### Volume per atom and formation energy of crystals that contain sulfur

Here we look at 8 crystals that contain sulfur. For each one, the volume per atom and formation energy were calculated with PET-OMAD-S, using UPET 0.3.1.

| crystal | volume per atom (Å³) | formation energy (eV/atom) |
|---|---|---|
| Lu2CdS4 (spinel) | 23.546 | −1.52 |
| Mg2HgS3 (P3m1) | 23.426 | −1.00 |
| Zn3Cd3Te5S (Cm) | 29.273 | −0.41 |
| Pb4TeS3 (Cc) | 27.533 | −0.48 |
| Sn3Te2S (I4/mmm) | 28.569 | −0.31 |
| Na4Au2CS (Amm2) | 19.291 | −0.12 |
| MgAl3InCdS8 (R3m) | 19.805 | −1.02 |
| ScTaPb2S6 (Pmma) | 22.149 | −0.97 |

The formation energy ranges from −1.52 eV/atom for Lu2CdS4 up to −0.12 eV/atom for Na4Au2CS. In this table, the volume per atom and the formation energy show no clear relation to each other. Among the crystals in the table, 3 contain tellurium. Their mean formation energy is −0.40 eV/atom, whereas the mean for the others is −0.93 eV/atom.

A calculation like this says nothing about whether all of these crystals can be made. Some exist only on paper.